Calculations with WC in SIESTA provide the effective hole mass, effective electron mass and band gap of 11 crystals of four elements, which are given in the table below. Structural relaxation was carried out beforehand, with HSE06. The mean atomic mass follows from the formula and is therefore not a calculated result.

\begin{tabular}{lrrrr}
\hline
crystal & mean atomic mass (u) & hole mass (mₑ) & electron mass (mₑ) & band gap (eV) \\
\hline
MgCu2GeSe4 (I-4) & 67 & 0.201 & 0.07 & 0.33 \\
CdCu2GeS4 (Aem2) & 55 & 0.278 & 0.11 & 0.33 \\
CdCu2GeS4 (P1) & 55 & 0.325 & 0.11 & 0.42 \\
Mg2Zn3TeSe4 (R3m) & 69 & 0.414 & 0.12 & 0.59 \\
GaInAg2O4 (P2/m) & 58 & 0.716 & 0.29 & 0.32 \\
BaTiAl2O6 (R32) & 34 & 1.008 & 0.98 & 1.72 \\
BaZrAl2O6 (R32) & 38 & 1.027 & 1.01 & 3.08 \\
BaHfAl2O6 (R32) & 47 & 1.044 & 0.55 & 3.19 \\
ScZrTaO6 (P4\_2nm) & 46 & 1.971 & 1.35 & 3.19 \\
LaYSi2O7 (C2/m) & 36 & 2.453 & 0.65 & 4.63 \\
Zn4SiGeO8 (I-4) & 35 & 3.184 & 0.29 & 2.39 \\
\hline
\end{tabular}

A tendency can be seen in the table: a larger band gap mostly comes with a larger effective hole mass. Compare BaHfAl2O6 with Zn4SiGeO8. The band gap is larger for BaHfAl2O6 (3.19 eV, against 2.39 eV), while the effective hole mass of BaHfAl2O6 is smaller (1.044 mₑ, against 3.184 mₑ). Measured band gaps are usually larger than those calculated with WC. Some of these crystals exist only on paper, and calculations of this kind do not show whether all of them can be made.